**Computed in-plane Young's modulus, band gap, ionisation energy and electron affinity of single layers**

Here 10 single layers are listed with in-plane Young's modulus, band gap, ionisation energy and electron affinity. These values were calculated in GPAW with PBEsol.

```
crystal,in-plane Young's modulus (N/m),band gap (eV),ionisation energy (eV),electron affinity (eV)
Cs2S,9,1.4,2.29,0.900
CuI,35,2.1,4.72,2.649
CdPO3,68,1.6,7.63,6.031
PbBi2Te4,70,1.0,5.38,4.422
CrGaS2I2,74,0.4,5.41,4.961
TiS3,92,0.2,5.40,5.176
HfS3,97,0.9,5.88,4.935
GeSnC2,117,1.7,4.75,3.039
Si5C3,124,1.3,4.91,3.617
WO2,246,1.4,6.34,4.904
```

Of the crystals in the table, CdPO3 has the highest ionisation energy, at 7.63 eV. The lowest ionisation energy belongs to Cs2S, at 2.29 eV. A larger electron affinity mostly goes with a higher ionisation energy. This is a tendency, not a strict rule. Compare TiS3 with WO2. The electron affinity of TiS3 is larger: 5.176 eV against 4.904 eV. The ionisation energy of TiS3 is lower: 5.40 eV against 6.34 eV.